**Computed density, density of states near the Fermi level and bulk modulus for crystals of two elements**

The table below lists the density, density of states near the Fermi level and bulk modulus of 8 crystals of two elements, calculated with r2SCAN in the unnamed plane-wave code.

```
crystal   structure  density (g/cm³)  DOS within 0.2 eV of the Fermi level (states/eV per atom)  bulk modulus (GPa)
ZrPt8        I4/mmm             19.4                                                        0.9               253.5
Nb3W5           R32             14.7                                                        0.7               256.7
Cu3Pt    Cu3Au type             12.8                                                        0.4               190.0
TaCu5          C2/m             10.9                                                        0.4               170.7
Th3Y     Cu3Au type             10.1                                                        1.4                51.0
LiNi8        I4/mmm              8.3                                                        1.1               174.2
TiCo      CsCl type              6.7                                                        0.6               160.8
YAl3     Cu3Au type              3.7                                                        0.3                81.4
```

Among these crystals, Nb3W5 has the highest bulk modulus, at 256.7 GPa, and Th3Y the lowest, at 51.0 GPa. In general, a higher density goes with a higher bulk modulus, although the trend is not strict. Th3Y and TiCo run against this tendency. Th3Y has the higher density of the two (10.1 g/cm³ and 6.7 g/cm³), while its bulk modulus is lower (51.0 GPa and 160.8 GPa).